Computed transverse speed of sound and elastic constant C12 for crystals of space group I4/mcm

Listed here are 11 crystals of space group I4/mcm together with their transverse speed of sound and elastic constant C12. All values were obtained from PBEsol calculations carried out in the unnamed plane-wave code.

```
crystal	transverse speed of sound (km/s)	C12 (GPa)
Th2GaH4	2.6	63
VMo4Si2Ge	3.8	176
Ba3GaO5	2.3	49
Al5Co	3.8	53
SrTiO3	4.4	93
Na2Zn	2.0	13
CoGe2	3.1	75
CoPb2	1.7	51
CsInS2	1.7	9
Th2AlH4	2.7	68
GaTlTe2	1.5	19
```

As a rule, though with some exceptions, the transverse speed of sound is higher for crystals whose elastic constant C12 is higher. The tendency does not hold for Th2AlH4 and Al5Co: Th2AlH4 has the higher elastic constant C12 of the two, 68 GPa against 53 GPa, but its transverse speed of sound, 2.7 km/s, is lower than that of Al5Co, 3.8 km/s. Of the crystals listed, VMo4Si2Ge has the highest elastic constant C12, at 176 GPa, and CsInS2 has the lowest, at 9 GPa.